This table covers band gaps for 10 crystals that contain hydrogen. The numbers come from calculations. They were run in CP2K with PBE. A separate method was used for the structures. They were relaxed with PBEsol first. The mean atomic mass is known from the formula alone. The calculations do not produce it.

| crystal | structure | mean atomic mass (u) | band gap (eV) |
|---|---|---|---|
| KH2ClO | Cmcm | 18.51 | 5.26 |
| BaSr3HF7 | Amm2 | 44.52 | 4.92 |
| LuHO2 | Pa-3 | 51.99 | 4.89 |
| NaHO | P2_1/m | 13.33 | 3.13 |
| RbMgH3 | cubic perovskite | 22.56 | 2.32 |
| LaH3 | Fm-3m | 35.48 | 0.00 |
| LaH2 | fluorite | 46.98 | 0.00 |
| FeH4Cl2O2 | C2/m | 18.09 | 0.00 |
| ZrCdH6 | R-3m | 26.21 | 0.00 |
| LuH2 | fluorite | 59.00 | 0.00 |

Consider the crystals that contain oxygen. There are 4 of them. On average their band gap is 3.32 eV, against 1.21 eV for the others. Compare the band gap with the mean atomic mass. No clear pattern appears.